The electron affinity, minimum direct gap and ionisation energy of films with (110) faces

Below are 7 films with (110) faces with their electron affinity, minimum direct gap and ionisation energy, each calculated with SCAN using VASP 6.6.1. We took the structures as relaxed with LDA and did not relax them again.

```
crystal,crystal structure,film,electron affinity (eV),minimum direct gap (eV),ionisation energy (eV)
MgCd3O4(110),–,"14 Å, Mg at the surface",4.664,0.698,5.4
CdO(110),–,"14 Å, Cd at the surface",5.459,0.456,5.9
AlAgTe2(110),I-42d,13.2 Å,3.899,1.785,5.5
Ta2O5(110),Cmmm,11.0 Å,3.971,3.257,6.8
ZnSnSb2(110),I-42d,4.4 Å,4.395,0.892,4.8
GaSb(110),zinc blende,12.8 Å,4.079,0.817,4.6
BP(110),zinc blende,7.9 Å,5.137,1.374,5.9
```

The minimum direct gap is largest for Ta2O5(110), with 3.257 eV, and smallest for CdO(110), with 0.456 eV. In general, crystals with a larger minimum direct gap have a smaller electron affinity, although the relation is only approximate. The trend does not hold for BP(110) and GaSb(110). With 1.374 eV against 0.817 eV, BP(110) has the larger minimum direct gap, and still its electron affinity, at 5.137 eV, is larger than that of GaSb(110), at 4.079 eV.